# A look at minimum optical phonon frequency and Poisson's ratio across crystals that contain tellurium

So what's in the table: 9 crystals that contain tellurium, with minimum optical phonon frequency and Poisson's ratio for each, worked out using PET-OMat-S in UPET.

| crystal | structure | min. optical phonon at Γ (cm⁻¹) | Poisson's ratio |
|---|---|---|---|
| Ga2In2Te5S | Cm | 24 | 0.22 |
| ZnCd4Te3S2 | R3m | 22 | 0.33 |
| GeTe | R3m | 97 | 0.23 |
| FeRuTe2Se2 | P2/m | 113 | 0.27 |
| W2TeO9 | Cmmm | 39 | 0.23 |
| Cd4HgTe4Se | R3m | 19 | 0.33 |
| Mg3Hg3Te5Se | P3m1 | 16 | 0.33 |
| CrTeO6 | P4mm | -119 | 0.34 |
| Li2AlGaTe4 | Pc | 39 | 0.29 |

- The highest Poisson's ratio in the table belongs to CrTeO6, at 0.34, and the lowest to Ga2In2Te5S, at 0.22.
- Poisson's ratio and minimum optical phonon frequency mostly pull in opposite directions in this table.
- One exception is FeRuTe2Se2 against Ga2In2Te5S: FeRuTe2Se2 has the higher Poisson's ratio (0.27 versus 0.22), but its minimum optical phonon frequency is higher, 113 cm⁻¹ versus 24 cm⁻¹.

So the negative numbers in the table aren't real negative frequencies. They mark imaginary ones, which means this form of the structure isn't stable.